## Calculated outward shift of the neighbours, maximum shift of a host atom and maximum gap near the Fermi level for point defects in crystals that contain aluminium

This table collects calculated values for 10 point defects in crystals that contain aluminium. The properties shown are outward shift of the neighbours, maximum shift of a host atom and maximum gap near the Fermi level, and every value comes from PBE calculations in the unnamed code.

| crystal | crystal structure | defect | mean outward shift of neighbours (Å) | max. shift of a host atom (Å) | max. gap near the Fermi level (eV) |
|---|---|---|---|---|---|
| Al2Ga3InN6 | Cm | N-on-Al antisite (site 1 of 2), cell of 36 atoms | 0.126 | 0.32 | 0.988 |
| Ba2AlSbO6 | P4/mmm | O vacancy (next to 1 Al and 1 Sb), cell of 29 atoms | 0.094 | 0.27 | 1.253 |
| YSc2Al2InN6 | P1 | In-on-Sc antisite (site 1 of 2), cell of 36 atoms | 0.070 | 0.13 | 2.354 |
| Sc2AlGaO6 | R3 | O vacancy (site 2 of 2), cell of 39 atoms | 0.008 | 0.26 | 2.161 |
| Al5HO8 | P6_3mc | O vacancy (site 3 of 4), cell of 27 atoms | -0.043 | 0.06 | 2.705 |
| Al2CuAuO4 | P-6m2 | O vacancy (next to 3 Al and 1 Cu), cell of 31 atoms | -0.088 | 0.36 | 1.121 |
| Al3As2P | P3m1 | P vacancy, cell of 53 atoms | -0.128 | 0.46 | 0.641 |
| CrAl3Cd2S8 | R-3m | S vacancy (next to 3 Al and 1 Cd), cell of 27 atoms | -0.226 | 1.12 | 0.700 |
| Al2SbAs | P-4m2 | Al vacancy, cell of 31 atoms | -0.259 | 0.48 | 0.369 |
| AlGa3B2P6 | Cm | Ga vacancy (site 1 of 2), cell of 35 atoms | -0.269 | 0.60 | 0.599 |

As a rule, crystals with a larger maximum shift of a host atom have a smaller outward shift of the neighbours, though the rule does not hold in every case. The N-on-Al antisite in Al2Ga3InN6 does not follow this pattern. Its maximum shift of a host atom of 0.32 Å is larger than the 0.06 Å of the O vacancy in Al5HO8, yet its outward shift of the neighbours, 0.126 Å, is larger than that of the O vacancy in Al5HO8 (-0.043 Å). The crystal with the largest outward shift of the neighbours is the N-on-Al antisite in Al2Ga3InN6 (0.126 Å), and the one with the smallest outward shift of the neighbours is the Ga vacancy in AlGa3B2P6 (-0.269 Å).